## Calculated maximum gap near the Fermi level and maximum shift of a host atom for point defects in crystals that contain tin

We calculated the maximum gap near the Fermi level and maximum shift of a host atom of 20 point defects in crystals that contain tin with PBE in VASP. The table gives the values.

\begin{tabular}{lrrrr}
\hline
crystal & crystal structure & defect & max. gap near the Fermi level (eV) & max. shift of a host atom (Å) \\
\hline
SnSeS & Imma & Sn vacancy (next to 4 S and 2 Se), cell of 23 atoms & 0.45 & 0.84 \\
Si3SnO8 & C2 & Cu interstitial, cell of 25 atoms & 2.33 & 0.83 \\
Ba2ZrSnO6 & I4/m & Ba interstitial, cell of 31 atoms & 2.16 & 0.64 \\
Zn2GeSnO6 & R3 & Li interstitial, cell of 41 atoms & 1.06 & 0.42 \\
SiSn3O8 & C2/m & Sn vacancy (site 1 of 2), cell of 35 atoms & 0.88 & 0.38 \\
SnO & – & O vacancy, sheet, cell of 35 atoms & 1.38 & 0.34 \\
SnSe2 & – & Se vacancy, sheet, cell of 35 atoms & 0.66 & 0.33 \\
Si4SnC5 & P3m1 & Si interstitial, cell of 31 atoms & 0.46 & 0.33 \\
Si2Ge3SnN8 & Pm & Sn-on-Si antisite (site 1 of 2), cell of 28 atoms & 1.84 & 0.32 \\
HfSi2SnO8 & I-4m2 & Si-on-Sn antisite, cell of 48 atoms & 2.27 & 0.32 \\
Hf3SnO8 & P-43m & Cu interstitial, cell of 25 atoms & 0.81 & 0.29 \\
Sn2SeS3 & Ima2 & H interstitial, cell of 25 atoms & 0.62 & 0.25 \\
SnSiO4 & Cmmm & O vacancy (3-fold site), cell of 23 atoms & 2.06 & 0.24 \\
Si5SnC6 & P3m1 & C-on-Si antisite (site 1 of 5), cell of 36 atoms & 0.71 & 0.23 \\
Si2GeSn3N8 & Pm & Ge-on-Sn antisite (site 3 of 3), cell of 28 atoms & 1.13 & 0.20 \\
Si3GeSn2N8 & Imm2 & Si-on-Sn antisite, cell of 28 atoms & 1.49 & 0.18 \\
HfGe2SnO8 & I-4 & Sn-on-Ge antisite (site 1 of 2), cell of 24 atoms & 2.26 & 0.18 \\
Si7Sn & P-43m & Si-on-Sn antisite, cell of 32 atoms & 0.37 & 0.17 \\
Mg2Sn3O8 & P6\_3mc & O vacancy (next to 3 Sn), cell of 25 atoms & 1.08 & 0.08 \\
Ba3Hf2SnO9 & P-3m1 & Sn-on-Hf antisite, cell of 30 atoms & 2.63 & 0.03 \\
\hline
\end{tabular}

Within this set, knowing the maximum gap near the Fermi level of a crystal said little about its maximum shift of a host atom.